Results for crystals that contain selenium: densities of states near the Fermi level

The table lists the densities of states near the Fermi level of 10 crystals that contain selenium, calculated with LAK in VASP. The crystal structures used here had been relaxed beforehand with PBE+D3(BJ). No calculation is required for the mean atomic mass, which is fixed by the formula.

```
crystal	structure	mean atomic mass (u)	DOS within 0.2 eV of the Fermi level (states/eV per atom)
MoSnTe2Se2	P-6m2	105	0.3
Cu4Te3Se	P4mm	89	0.5
NbSe2	P6_3/mmc	84	0.9
HfTeSe	P3m1	128	0.1
Sn3Te2Se4	P-3m1	103	0.2
NbSnSeS3	P3m1	64	0.5
ReMoSe4	P-6m2	100	0.5
TaWSeS3	P3m1	90	0.4
TiPtSe2S2	P-3m1	78	0.1
TiMo2Se3S3	P3m1	64	0.1
```

From these values, no systematic dependence of the density of states near the Fermi level on the mean atomic mass can be identified.